Calculated change in volume per atom, gap between filled and empty levels and maximum atomic spin moment of iridium-doped crystals

The values below are change in volume per atom, gap between filled and empty levels and maximum atomic spin moment of 11 iridium-doped crystals, computed with r2SCAN+rVV10 as implemented in the unnamed code.

| crystal | crystal structure | defect | change in volume (%) | gap between filled and empty levels (eV) | max. spin moment of an atom (μB) |
|---|---|---|---|---|---|
| HfS2 | CdI2 type | Ir-doped, cell of 27 atoms | −2.4 | 0.00 | 0.334 |
| MoO3 | P2_1/c | Ir-doped, cell of 32 atoms | −2.2 | 0.19 | 1.018 |
| SnS | Pnma | Ir-doped, cell of 32 atoms | −2.1 | 0.43 | 0.439 |
| CdS | zinc blende | Ir-doped, cell of 32 atoms | −1.3 | 0.61 | 1.563 |
| InSe | R3m | Ir-doped, cell of 28 atoms | −1.1 | 0.59 | 0.943 |
| ZnTe | zinc blende | Ir-doped, cell of 32 atoms | −0.2 | 0.46 | 1.413 |
| SrTiO3 | cubic perovskite | Ir-doped, cell of 40 atoms | 0.3 | 0.00 | 0.517 |
| ZrO2 | P4_2/nmc | Ir-doped, cell of 48 atoms | 0.4 | 1.00 | 0.569 |
| Hf3N4 | I-43d | Ir-doped, cell of 28 atoms | 0.9 | 0.07 | 0.408 |
| La2MgCoO6 | R-3 | Ir-doped, cell of 40 atoms | 1.9 | 0.00 | 1.018 |
| LiLa2FeO6 | R-3 | Ir-doped, cell of 40 atoms | 2.1 | 0.00 | 2.412 |

Across the table, knowing the gap between filled and empty levels of a crystal says little about its change in volume per atom.